Computed values of volume per atom and formation energy for crystals of space group C2/m that contain oxygen

The following table gives the calculated volume per atom and formation energy of 10 crystals of space group C2/m that contain oxygen. The calculations were carried out with SevenNet-l3i5 in SevenNet. The mean atomic mass is included for comparison. It is obtained from the formula rather than from the calculations.

\begin{tabular}{lrrr}
\hline
crystal & mean atomic mass (u) & volume per atom (Å³) & formation energy (eV/atom) \\
\hline
Ge3SnO8 & 39 & 10.4 & -1.5845 \\
Sc2Si2O7 & 23 & 11.8 & -3.1625 \\
La4Y2O9 & 58 & 15.8 & -3.4443 \\
Mg2SiGeO6 & 25 & 8.9 & -2.2600 \\
ZrHf2NbO8 & 56 & 12.8 & -3.1531 \\
HfSi3O8 & 33 & 9.1 & -2.7174 \\
BaAu2PbO4 & 100 & 20.1 & -1.0795 \\
HfRuPb2O6 & 79 & 13.4 & -1.7613 \\
SiGeSn2O8 & 39 & 10.7 & -1.7915 \\
ScIn2Cu3O6 & 47 & 13.8 & -1.5510 \\
\hline
\end{tabular}

A tendency is seen for the volume per atom to increase with the mean atomic mass: crystals with a higher mean atomic mass mostly show a larger volume per atom. The tendency does not hold for Ge3SnO8 and Sc2Si2O7. Here Ge3SnO8 has the higher mean atomic mass (39 u, against 23 u for Sc2Si2O7), but its volume per atom, 10.4 Å³, is smaller than the 11.8 Å³ found for Sc2Si2O7. When the 4 crystals that contain silicon are taken separately, their volumes per atom average 10.1 Å³. The other crystals average 14.4 Å³. The largest volume per atom in the table is found for BaAu2PbO4 (20.1 Å³), and the smallest volume per atom for Mg2SiGeO6 (8.9 Å³).